**Crystals of space group Pm-3m, with density and volume per atom**

Listed: density and volume per atom of 6 crystals of space group Pm-3m, computed with PBE in VASP 6.6.1. No calculation was needed for the mean atomic mass, which follows directly from the formula.

| crystal | mean atomic mass (u) | density (g/cm³) | volume per atom (Å³) |
|---|---|---|---|
| Ru | 101 | 10.59 | 15.85 |
| AlSn4 | 100 | 5.54 | 30.10 |
| Nd3BeCl | 95 | 4.96 | 31.98 |
| Ba3Mg2 | 92 | 2.51 | 60.87 |
| Ag3WS4 | 79 | 7.47 | 17.66 |
| LiAl3O | 21 | 2.18 | 15.84 |

Ru has the highest density in the table, at 10.59 g/cm³. LiAl3O has the lowest, at 2.18 g/cm³. A higher mean atomic mass mostly goes with a higher density here. Compare Nd3BeCl (mean atomic mass 95 u, density 4.96 g/cm³) with Ag3WS4 (mean atomic mass 79 u, density 7.47 g/cm³). Nd3BeCl has the higher mean atomic mass, yet the lower density. Nd3BeCl is less dense than Ag3WS4, although its atoms are heavier. This is explained by the room they take up: the volume per atom is 31.98 Å³ for Nd3BeCl against 17.66 Å³ for Ag3WS4. Density is mean atomic mass divided by volume per atom. For Ru and AlSn4, the mean atomic mass is nearly identical (101 u, 100 u), while the density is clearly different (10.59 g/cm³, 5.54 g/cm³).